Below, 7 crystals that contain nitrogen are compared by their elastic constant C11, elastic constant C44 and elastic constant C12, each calculated with PET-MAD-S 1.6+D3(BJ) as implemented in UPET.

| crystal | C11 (GPa) | C44 (GPa) | C12 (GPa) |
|---|---|---|---|
| Sc2AlN3 (P-3m1) | 458.1 | 165 | 114.18 |
| Al4GaN5 (R3m) | 408.5 | 110 | 109.11 |
| Sc2InN3 (P-3m1) | 407.9 | 114 | 105.93 |
| YInN2 (R3m) | 191.7 | 26 | 92.39 |
| SiGe5N8 (R-3m) | 543.7 | 161 | 133.05 |
| Sc2GaN3 (P-3m1) | 446.3 | 112 | 138.39 |
| YGa2N3 (P-3m1) | 392.0 | 98 | 161.56 |

Among these crystals, Sc2AlN3 has the highest elastic constant C44 at 165 GPa, while YInN2 has the lowest at 26 GPa. There is a general trend for the elastic constant C11 to be higher where the elastic constant C44 is higher. Not every crystal follows this pattern. Compare Sc2AlN3 and SiGe5N8, whose elastic constant C44 values are 165 GPa and 161 GPa, respectively. Although the elastic constant C44 of Sc2AlN3 is higher, its elastic constant C11 (458.1 GPa) is lower than that of SiGe5N8 (543.7 GPa).